### Calculated elastic constant C12, volume per atom, Debye temperature and isotopically pure lattice thermal conductivity at 300 K for crystals of space group I-42d

The table lists elastic constant C12, volume per atom, Debye temperature and isotopically pure lattice thermal conductivity at 300 K for 12 crystals of space group I-42d. All values were calculated with PBEsol in the unnamed plane-wave code.

```
crystal  C12 (GPa)  volume per atom (Å³)  elastic Debye temperature (K)  lattice thermal conductivity at 300 K, single isotopes (W/(m K))
ZnBeS2          67                 16.48                            483                                                              22.4
CdSnAs2         45                 27.94                            225                                                               8.0
In2AsP          48                 26.73                            263                                                              34.2
CdPbP2          47                 26.50                            229                                                              15.4
InCuTe2         43                 29.56                            200                                                               8.6
CdSiAs2         51                 23.65                            292                                                               7.0
GaAgTe2         42                 29.83                            187                                                               2.8
In2BiAs         36                 32.66                            180                                                               3.9
CdPbAs2         42                 29.45                            183                                                               6.5
AlGaBi2         33                 31.89                            187                                                              13.8
GaAgSe2         54                 24.29                            208                                                               1.3
ZnGeAs2         50                 22.36                            322                                                              18.0
```

The highest elastic constant C12 in the table belongs to ZnBeS2. The lowest belongs to AlGaBi2. As a rule, a higher elastic constant C12 comes with a smaller volume per atom. The rule is not strict. Compare GaAgSe2 with ZnGeAs2. GaAgSe2 has the higher elastic constant C12: 54 GPa against 50 GPa. Its volume per atom is larger, though: 24.29 Å³ against 22.36 Å³.